The band gaps of 16 crystals of space group P-4m2 were calculated with PBE by means of GPAW. The values are reported in the table below. All calculations were performed on structures that had been relaxed with LDA beforehand. The mean atomic mass is included for comparison. It is obtained from the formula rather than from the calculations.

<table>
<tr><th>crystal</th><th>band gap (eV)</th><th>mean atomic mass (u)</th></tr>
<tr><td>TaNb3Co8</td><td>0.000</td><td>77.59</td></tr>
<tr><td>Zn3Be3FeCo</td><td>0.000</td><td>42.24</td></tr>
<tr><td>Cu2NF</td><td>0.000</td><td>40.02</td></tr>
<tr><td>TiNbO4</td><td>0.000</td><td>34.13</td></tr>
<tr><td>In2SbP</td><td>0.000</td><td>95.59</td></tr>
<tr><td>MnZn3Be3Co</td><td>0.000</td><td>42.13</td></tr>
<tr><td>Ga2SbAs</td><td>0.277</td><td>84.03</td></tr>
<tr><td>In2AsP</td><td>0.312</td><td>83.88</td></tr>
<tr><td>GaAlSb2</td><td>0.545</td><td>85.06</td></tr>
<tr><td>ScNbO4</td><td>1.865</td><td>33.64</td></tr>
<tr><td>LuTaO4</td><td>1.977</td><td>69.99</td></tr>
<tr><td>LaTaO4</td><td>2.009</td><td>63.98</td></tr>
<tr><td>MgZnO2</td><td>2.082</td><td>30.42</td></tr>
<tr><td>YTaO4</td><td>2.384</td><td>55.64</td></tr>
<tr><td>ScTaO4</td><td>2.577</td><td>48.32</td></tr>
<tr><td>TaAlO4</td><td>3.129</td><td>45.32</td></tr>
</table>

In the series ScTaO4 2.577 eV, YTaO4 2.384 eV, LaTaO4 2.009 eV, in which a single element is replaced by the next one down its group, the band gap falls at each step. The values of the mean atomic mass are scattered without apparent order when they are set against the band gap.